Crystals of three elements: net spin moments per atom

The 20 crystals of three elements in the table come with their net spin moments per atom. These are PBE results from Quantum ESPRESSO 7.5. The column for mean atomic mass comes from the formula alone.

| crystal | structure | mean atomic mass (u) | net moment per atom (μB) |
|---|---|---|---|
| TiV3O8 | Imm2 | 27.4 | 0.25 |
| LiRuF6 | R-3 | 27.7 | 0.38 |
| MgCoO2 | R3m | 28.8 | 0.75 |
| MnNiO3 | R-3 | 32.3 | 0.20 |
| LiCo6N4 | P-6m2 | 37.9 | 0.31 |
| Nb3VO8 | P2/m | 38.1 | 0.23 |
| CdCo3O4 | P-4m2 | 44.2 | 1.12 |
| YFe2B2 | I4/mmm | 44.4 | 0.27 |
| RbFe2S3 | Cmcm | 48.9 | 0.14 |
| MnCdS2 | I-42d | 57.9 | 0.00 |
| GaFe2Co | Heusler | 60.1 | 1.55 |
| CrBiO3 | P4mm | 61.8 | 0.60 |
| Co3Ni3Pd2 | Pm | 70.7 | 1.05 |
| Fe4PdRu | Cmme | 71.8 | 1.93 |
| MnPdAs | P-62m | 78.8 | 1.29 |
| Ni2Cu3Ir | P3m1 | 83.4 | 0.22 |
| NiAg2Pd | Pmmm | 95.2 | 0.13 |
| HgRu3B | Pm-3m | 102.9 | 0.34 |
| InNi2Re | Heusler | 104.6 | 0.39 |
| Hf2CoPd | Heusler | 130.6 | 0.00 |

We see no clear pattern between mean atomic mass and net spin moment per atom in this set. CdCo3O4 has a mean atomic mass of 44.2 u and YFe2B2 one of 44.4 u. Their net spin moment per atom values, 1.12 μB and 0.27 μB, lie well apart. 4 crystals in the table contain iron. Their mean net spin moment per atom is 0.97 μB, compared with 0.45 μB for the remaining ones.